**Films that contain oxygen compared by minimum direct gap and ionisation energy**

The following table collects calculated minimum direct gap and ionisation energy for 10 films that contain oxygen. We obtain them with HSE06 in VASP 6.6.1. A relaxation with PBE precedes these calculations and supplies the structures.

```
crystal           crystal structure    film  minimum direct gap (eV)  ionisation energy (eV)
Cs2O(11-20)                    R-3m   4.3 Å                      1.5                     2.7
RhAgO2(11-20)                  R-3m   9.3 Å                      1.3                     5.4
Cu3AgO2(0001)                  R-3m  12.3 Å                      2.1                     6.2
Mg2ZnCdO4(11-20)                R3m   6.2 Å                      2.5                     6.2
MgO(001)                  rock salt   4.2 Å                      4.7                     6.4
MgCd2O3(11-20)                 P3m1   3.5 Å                      3.1                     6.5
SrZrO3(100)                    Pnma  11.8 Å                      5.1                     6.8
Ge2N2O(110)                    Imm2   5.9 Å                      3.0                     7.3
TiO2(001)                      Pnma   9.1 Å                      4.1                     7.6
SiO2(001)                  P4_12_12   8.9 Å                      5.3                     9.3
```

Of all entries, SiO2(001) has the largest minimum direct gap, at 5.3 eV, and RhAgO2(11-20) the smallest minimum direct gap, at 1.3 eV. Crystals with a higher ionisation energy mostly have a larger minimum direct gap as well. The tendency does not hold for Ge2N2O(110) and MgO(001). Although Ge2N2O(110) has a higher ionisation energy (7.3 eV against 6.4 eV), its minimum direct gap is smaller than that of MgO(001) (3.0 eV against 4.7 eV).